Here are 16 crystals of two elements. Their band gaps were calculated with vdW-DF-cx in SIESTA 5.4.2. Only the mean atomic mass is not a calculated value. It follows from the formula.

```
crystal             band gap (eV)  mean atomic mass (u)
KF (rock salt)                6.4                 29.05
RbCl (rock salt)              5.2                 60.46
KCl (rock salt)               5.3                 37.27
BaS (rock salt)               2.1                 84.70
Cu2O (Pn-3m)                  0.5                 47.70
BiO (R3m)                     0.0                112.49
CsH (rock salt)               2.6                 66.96
ZnSe (zinc blende)            1.5                 72.18
KBr (rock salt)               4.6                 59.50
LaSb (rock salt)              0.0                130.34
LaP (rock salt)               0.0                 84.94
CO2 (I-42d)                   7.6                 14.67
PbS (Cmcm)                    1.1                119.63
CaF2 (fluorite)               7.4                 26.02
CdS (wurtzite)                1.3                 72.23
SrCl2 (fluorite)              5.5                 52.84
```

KF 6.4 eV, KCl 5.3 eV, KBr 4.6 eV: the band gap decreases at each step down the group. A larger band gap usually goes with a lower mean atomic mass. An exception: BaS has a larger band gap than Cu2O (2.1 eV, 0.5 eV), and still its mean atomic mass is higher (84.70 u, 47.70 u).